Calculated outward shift of the neighbours and maximum shift of a host atom of point defects in crystals that contain antimony

The table lists the outward shift of the neighbours and maximum shift of a host atom of 7 point defects in crystals that contain antimony, which I calculated with PBE+D3(BJ) in SIESTA 5.4.2.

```
crystal      crystal structure                                                defect  mean outward shift of neighbours (Å)  max. shift of a host atom (Å)
AlIn2Sb3                  P3m1  Sb vacancy (next to 3 Al and 1 In), cell of 23 atoms                                -0.441                           1.64
AlSb               zinc blende                          Sb vacancy, cell of 31 atoms                                -0.410                           0.41
In3SbP2                   P3m1                    P-on-Sb antisite, cell of 24 atoms                                -0.179                           0.22
Bi3SbTe4Se2                R3m            Se vacancy (site 1 of 2), cell of 29 atoms                                -0.172                           0.18
SbSI                      Pnma                          Sb vacancy, cell of 23 atoms                                -0.007                           0.30
InAlSb2                  I-42d                   In-on-Sb antisite, cell of 32 atoms                                 0.021                           0.16
BiSbTe3                      –            Bi-on-Sb antisite, sheet, cell of 20 atoms                                 0.052                           0.07
```

The Bi-on-Sb antisite in BiSbTe3 has the largest outward shift of the neighbours in the table (0.052 Å), and the Sb vacancy in AlIn2Sb3 has the smallest outward shift of the neighbours (-0.441 Å). The maximum shift of a host atom and the outward shift of the neighbours tend to run against each other: a larger maximum shift of a host atom mostly comes with a smaller outward shift of the neighbours.

One exception is the Sb vacancy in SbSI: its maximum shift of a host atom is larger than that of the P-on-Sb antisite in In3SbP2 (0.30 Å against 0.22 Å), yet its outward shift of the neighbours is larger (-0.007 Å against -0.179 Å). Taking the 3 crystals that contain aluminium separately, I get a mean outward shift of the neighbours of -0.277 Å. The other crystals average -0.076 Å.